### Effective hole masses of crystals that contain tin

The following table collects calculated effective hole masses for 8 crystals that contain tin. We obtain them with rSCAN in VASP. Before these calculations, the crystal structures were relaxed with rev-vdW-DF2. Unlike the other columns, the mean atomic mass comes from the formula alone, not from the calculations.

| crystal | structure | mean atomic mass (u) | hole mass (mₑ) |
|---|---|---|---|
| Ge2Sn2TeSe3 | Pm | 93.4 | 0.27 |
| Ge2Sn2TeSe2S | Pm | 87.5 | 0.28 |
| Sn3SeS2 | C2/m | 83.2 | 0.12 |
| Ge2Sn2TeSeS2 | Pm | 81.7 | 0.57 |
| Ge2Sn2TeS3 | Pm | 75.8 | 0.60 |
| GeSn7O8 | Cm | 64.5 | 0.99 |
| MgSn7O8 | R3m | 61.5 | 1.84 |
| MgSn5O6 | P4mm | 59.5 | 1.20 |

The smallest effective hole mass belongs to Sn3SeS2 (0.12 mₑ), the largest effective hole mass to MgSn7O8 (1.84 mₑ). Crystals with a larger effective hole mass mostly have a lower mean atomic mass. Ge2Sn2TeSe3 runs against this tendency: its effective hole mass is larger than that of Sn3SeS2 (0.27 mₑ against 0.12 mₑ), yet its mean atomic mass is higher (93.4 u against 83.2 u). On average, the effective hole mass is 1.34 mₑ for the 3 crystals that contain oxygen and 0.37 mₑ for the rest. These calculations leave open whether every crystal here can be made. Some of them exist only on paper.